A comparison of minimum direct gap, surface energy and electron affinity across films that contain arsenic

The minimum direct gap, surface energy and electron affinity of 10 films that contain arsenic are given in the table below. None of these values is measured: each was calculated with PBE in VASP.

```
crystal	crystal structure	film	minimum direct gap (eV)	surface energy (J/m²)	electron affinity (eV)
Ga2In3Sb4As(11-20)	R3m	9.0 Å	0.75	0.4	3.893
In5As2P3(100)	Imm2	8.6 Å	1.04	0.5	4.041
Al4InAs2P3(010)	Cm	6.0 Å	0.70	0.8	4.930
Al4SbAsP2(11-20)	R3m	8.1 Å	1.19	0.6	4.237
Al2AsP(11-20)	P3m1	7.9 Å	1.83	0.7	3.835
LiGaAsI(11-20)	R3m	12.4 Å	1.09	0.3	3.940
Ga6As5P(010)	Cm	18.2 Å	0.81	0.6	4.109
AlInAsP(11-20)	R3m	6.2 Å	0.54	0.6	4.729
Al2Ga2InAs2P3(010)	Cm	8.0 Å	1.48	0.6	4.038
AlInSbAs(11-20)	R3m	6.5 Å	0.32	0.4	4.691
```

In most cases a larger minimum direct gap goes with a smaller electron affinity. Al4SbAsP2(11-20) and Ga2In3Sb4As(11-20) are a case where the tendency fails, since Al4SbAsP2(11-20) has the larger minimum direct gap (1.19 eV compared with 0.75 eV) but an electron affinity that is larger (4.237 eV compared with 3.893 eV).